**Crystals of space group I4/mcm that contain sulfur compared by formation energy, band gap and lattice parameter c**

We take 9 crystals of space group I4/mcm that contain sulfur and compare their formation energy, band gap and lattice parameter c, calculated with r2SCAN using GPAW 26.7.0. The mean atomic mass is not a calculated result. It follows directly from the formula.

```
crystal	formation energy (eV/atom)	band gap (eV)	mean atomic mass (u)	c (Å)
MgPbS2	-1.007	0.30	73.9	6.67
AlGaS2	-0.848	0.38	40.2	5.92
BePbS2	-0.704	0.00	70.1	6.07
InTlS2	-0.699	1.18	95.8	6.69
CdPbS2	-0.596	0.32	95.9	6.86
InS	-0.594	0.39	73.4	6.60
GaS	-0.561	0.39	50.9	6.02
PbS2	-0.425	0.23	90.4	7.54
HgPbS2	-0.320	0.43	118.0	6.99
```

- Looking at lattice parameter c, the range runs from 5.92 Å for AlGaS2 up to 7.54 Å for PbS2.
- A higher mean atomic mass usually comes with a larger lattice parameter c here, with some exceptions.
- The trend fails for CdPbS2 and PbS2. CdPbS2 leads in mean atomic mass, 95.9 u to 90.4 u, and yet its lattice parameter c of 6.86 Å is smaller than the 7.54 Å of PbS2.
- Averaged over the 5 crystals that contain lead, the lattice parameter c is 6.83 Å, against 6.31 Å for the rest.